Results for films that contain germanium: electron affinity and ionisation energy

For 11 films that contain germanium we calculated the electron affinity and ionisation energy with r2SCAN in the unnamed plane-wave code, and the results are in the table below. The crystal structures had been relaxed with PBEsol before these calculations.

<table>
<tr><th>crystal</th><th>crystal structure</th><th>film</th><th>electron affinity (eV)</th><th>ionisation energy (eV)</th></tr>
<tr><td>CaMgSi2Ge2(11-20)</td><td>R3m</td><td>3.8 Å</td><td>4.03</td><td>4.084</td></tr>
<tr><td>Ge3Sn(110)</td><td>C2/m</td><td>11.9 Å, H-capped</td><td>3.81</td><td>4.545</td></tr>
<tr><td>Si3GeSnC3(11-20)</td><td>R3m</td><td>8.4 Å</td><td>4.47</td><td>4.598</td></tr>
<tr><td>Ge7C(010)</td><td>Cm</td><td>9.5 Å</td><td>4.62</td><td>4.633</td></tr>
<tr><td>ScGe2SbTe5(010)</td><td>Cm</td><td>11.9 Å</td><td>3.90</td><td>4.797</td></tr>
<tr><td>CaCdGeP2(11-20)</td><td>P6_3mc</td><td>5.9 Å</td><td>4.74</td><td>4.801</td></tr>
<tr><td>SiGe2C(11-20)</td><td>P3m1</td><td>5.2 Å</td><td>4.84</td><td>4.924</td></tr>
<tr><td>ZnBeGeSnP4(100)</td><td>I-4</td><td>10.8 Å</td><td>4.90</td><td>5.015</td></tr>
<tr><td>Si2GeC(100)</td><td>Pmn2_1</td><td>6.8 Å</td><td>4.57</td><td>5.052</td></tr>
<tr><td>Si5Ge4C(11-20)</td><td>R3m</td><td>3.8 Å</td><td>4.53</td><td>5.245</td></tr>
<tr><td>ZnGeO3(11-20)</td><td>R-3</td><td>7.5 Å</td><td>4.97</td><td>7.524</td></tr>
</table>

On the whole, the electron affinity and the ionisation energy go up together: a larger electron affinity tends to come with a higher ionisation energy. CaCdGeP2(11-20) and Si5Ge4C(11-20) do not follow this. The electron affinity of CaCdGeP2(11-20) is larger (4.74 eV versus 4.53 eV), but its ionisation energy of 4.801 eV is lower than the 5.245 eV of Si5Ge4C(11-20).